The table below lists the net spin moment per atom, density of states near the Fermi level and degree of spin polarisation near the Fermi level of 19 crystals of three elements, all calculated with PBE+rVV10L in VASP. The geometries used here come from earlier relaxations with PBE.

```
crystal	net moment per atom (μB)	DOS within 0.2 eV of the Fermi level (states/eV per atom)	degree of spin polarisation (%)
MnFeB8 (C2/m)	0.049	0.1	26.18
MnFeO3 (R-3)	0.200	0.4	99.99
TiFeO3 (R-3)	0.800	0.4	100.00
NbVO4 (I-4m2)	0.309	0.5	89.23
MnNiP (P-62m)	0.785	0.6	55.45
FePdPt (Imm2)	1.218	0.7	37.39
VCrO3 (R3)	0.458	0.7	25.86
Fe3CoB2 (Fmm2)	1.060	0.7	17.26
MnFePt (Imm2)	2.268	0.8	24.04
FeCoO3 (R-3)	0.711	0.8	5.27
FeNiPt (Imm2)	1.248	0.8	48.26
GaFe6Pt (P4/mmm)	1.846	0.9	44.98
Fe2Ni5Ir (I4/mmm)	1.198	0.9	36.62
NiMoSi (half-Heusler)	0.526	0.9	24.86
VCr3C4 (Pmmm)	0.420	0.9	39.80
LaFe3Sn2 (P6/mmm)	1.019	1.0	19.83
LaRu3Sn2 (P6/mmm)	0.166	1.1	15.94
FeCoPt (Imm2)	1.628	1.1	69.64
GaNi2Ru (Heusler)	0.302	1.4	44.73
```

Within this table, the density of states near the Fermi level and the net spin moment per atom show no clear relation to each other. The 5 crystals that contain platinum have a mean net spin moment per atom of 1.642 μB, compared with 0.572 μB for the others.